The table holds calculated defect formation energy, gap between filled and empty levels and outward shift of the neighbours. It covers 11 point defects in crystals that contain cadmium. The calculations used r2SCAN in VASP.

| crystal | crystal structure | defect | defect formation energy (eV) | gap between filled and empty levels (eV) | mean outward shift of neighbours (Å) |
|---|---|---|---|---|---|
| Cd2SnO4 | Pbam | O vacancy (5-fold site), cell of 27 atoms | 3.90 | 0.259 | -0.048 |
| MgZn2CdO4 | R3m | Cd-on-Mg antisite, cell of 32 atoms | 3.64 | 0.719 | 0.181 |
| ZnCdTe2 | P3m1 | Te vacancy (next to 1 Cd and 3 Zn), cell of 35 atoms | 3.21 | 1.160 | -0.182 |
| Cd4Se3S | P3m1 | S vacancy, cell of 31 atoms | 3.02 | 1.485 | -0.195 |
| Cd2AsP3 | C2 | P-on-Cd antisite, cell of 24 atoms | 2.58 | 0.000 | -0.038 |
| Cd2SiGeAs4 | I-4 | As-on-Cd antisite (site 1 of 2), cell of 32 atoms | 2.20 | 0.000 | -0.040 |
| KCdSb | P4/nmm | K vacancy, cell of 23 atoms | 1.78 | 0.000 | -0.029 |
| MgCdS2 | P3m1 | Cd-on-Mg antisite, cell of 36 atoms | 1.71 | 2.428 | 0.086 |
| Cd6TeSe3S2 | Pm | S-on-Se antisite (site 3 of 3), cell of 24 atoms | -0.06 | 0.778 | -0.077 |
| ZnCd2HgTe4 | P3m1 | Cd-on-Zn antisite, cell of 32 atoms | -0.14 | 0.648 | 0.127 |
| Cd4TeSeS2 | Pm | Se-on-Te antisite, cell of 32 atoms | -0.56 | 0.832 | -0.135 |

Sorting by gap between filled and empty levels gives no clear order in the defect formation energy. The mean defect formation energy is 0.61 eV for the 4 crystals that contain tellurium, and 2.69 eV for the rest. The O vacancy in Cd2SnO4 has the highest defect formation energy in the table, 3.90 eV. The Se-on-Te antisite in Cd4TeSeS2 has the lowest defect formation energy, -0.56 eV.

Each defect is neutral. Its energy assumes atoms are exchanged with the pure elements.